Here you will find calculated values of the formation energy, net spin moment per atom and mean nearest-neighbour distance for 6 crystals that contain cobalt. The calculations were done with RPBE in SIESTA. Please keep in mind that the mean atomic mass follows from the formula alone and did not come out of the calculations.

```json
[
  {"crystal": "FeCo", "structure": "CsCl type", "formation energy (eV/atom)": -0.109, "mean atomic mass (u)": 57.4, "net moment per atom (μB)": 2.307, "mean nearest-neighbour distance (Å)": 2.491},
  {"crystal": "Co3Pd", "structure": "Cmmm", "formation energy (eV/atom)": 0.096, "mean atomic mass (u)": 70.8, "net moment per atom (μB)": 1.431, "mean nearest-neighbour distance (Å)": 2.603},
  {"crystal": "Co3Ru", "structure": "Cmmm", "formation energy (eV/atom)": 0.152, "mean atomic mass (u)": 69.5, "net moment per atom (μB)": 1.388, "mean nearest-neighbour distance (Å)": 2.557},
  {"crystal": "CoPt", "structure": "CsCl type", "formation energy (eV/atom)": 0.049, "mean atomic mass (u)": 127.0, "net moment per atom (μB)": 1.179, "mean nearest-neighbour distance (Å)": 2.639},
  {"crystal": "Co6WMo", "structure": "P-6m2", "formation energy (eV/atom)": -0.026, "mean atomic mass (u)": 79.2, "net moment per atom (μB)": 0.245, "mean nearest-neighbour distance (Å)": 2.524},
  {"crystal": "CoPd4PtSi3", "structure": "Pm", "formation energy (eV/atom)": -0.498, "mean atomic mass (u)": 84.9, "net moment per atom (μB)": 0.129, "mean nearest-neighbour distance (Å)": 2.465}
]
```

Of all crystals in the table, FeCo has the largest net spin moment per atom (2.307 μB) and CoPd4PtSi3 the smallest (0.129 μB). The mean atomic mass and the net spin moment per atom tend to run in opposite directions here: a higher mean atomic mass usually comes with a smaller net spin moment per atom. Compare Co3Pd with Co3Ru. Although Co3Pd has the higher mean atomic mass (70.8 u, against 69.5 u for Co3Ru), its net spin moment per atom of 1.431 μB is larger than the 1.388 μB of Co3Ru.